The following table gives calculated values for 11 crystals of space group Pm-3m: the density and mean nearest-neighbour distance, obtained with PET-OMat-S in UPET. Of the listed quantities, the mean atomic mass is the one that does not depend on the calculations, since the formula determines it.

```
crystal	density (g/cm³)	mean nearest-neighbour distance (Å)	mean atomic mass (u)
SrCd3F8	5.5	2.4050	48.1
Sr3AsBr3	3.8	3.1472	82.5
Al8CoNi3	4.1	2.4445	37.6
Mn3SnC	8.3	2.1084	59.1
Ca3TeC	3.4	2.7213	52.0
CdIr3N	16.3	2.2472	140.6
Sc3TlB	5.6	2.5404	70.0
Al4Sb3As	5.0	2.8287	68.5
ZnNi3C	7.9	2.0365	50.7
GaCd3N	6.9	2.5213	84.2
MnNi2Si	7.1	2.4040	50.1
```

Crystals with a higher density tend to have a smaller mean nearest-neighbour distance, though not without exception. An exception can be seen in CdIr3N and ZnNi3C. With a density of 16.3 g/cm³ against 7.9 g/cm³, CdIr3N has the higher density, and still its mean nearest-neighbour distance is larger: 2.2472 Å against 2.0365 Å for ZnNi3C. With 3.1472 Å, the mean nearest-neighbour distance of Sr3AsBr3 is the largest in the table. The mean nearest-neighbour distance of ZnNi3C, 2.0365 Å, is the smallest.